Bismuth-doped crystals that contain selenium: calculated change in volume per atom, distance to the site's neighbours and substitution energy

The table below lists the change in volume per atom, distance to the site's neighbours and substitution energy of 10 bismuth-doped crystals that contain selenium, calculated with r2SCAN+rVV10 in the unnamed plane-wave code.

| crystal | crystal structure | defect | change in volume (%) | mean distance to neighbours (Å) | substitution energy (eV) |
|---|---|---|---|---|---|
| ThGeSe | I4/mmm | Bi-doped, cell of 30 atoms | 1.36 | 3.10 | 0.34 |
| HgSe | zinc blende | Bi-doped, cell of 32 atoms | 1.48 | 2.78 | 1.63 |
| PdSe2 | Pa-3 | Bi-doped, cell of 24 atoms | 1.67 | 2.70 | -0.15 |
| Sb2TeSe2 | R3m | Bi-doped, cell of 35 atoms | 0.57 | 2.96 | -0.44 |
| Sn4Pb2Se3S3 | Pm | Bi-doped, cell of 24 atoms | 0.85 | 3.08 | 1.83 |
| WMo2Te4Se2 | P-6m2 | Bi-doped, cell of 36 atoms | 0.10 | 2.86 | 1.43 |
| WMoTe2Se2 | P3m1 | Bi-doped, cell of 48 atoms | 0.98 | 2.85 | 2.40 |
| Ga2Se3 | I4_1md | Bi-doped, cell of 40 atoms | 1.58 | 2.71 | 2.31 |
| TaSnSe4 | P-3m1 | Bi-doped, cell of 24 atoms | 4.64 | 2.82 | 1.47 |
| Hf2Te3Se | P3m1 | Bi-doped, cell of 24 atoms | -0.41 | 3.16 | 1.91 |

The distance to the site's neighbours is largest for Bi-doped Hf2Te3Se (3.16 Å) and smallest for Bi-doped PdSe2 (2.70 Å). Crystals with a larger change in volume per atom tend to have a smaller distance to the site's neighbours. An exception is Bi-doped ThGeSe: its change in volume per atom (1.36 %) is larger than that of Bi-doped WMo2Te4Se2 (0.10 %), yet its distance to the site's neighbours (3.10 Å) is larger than that of Bi-doped WMo2Te4Se2 (2.86 Å). The energies of the neutral defects studied here correspond to the exchange of atoms with the pure elements.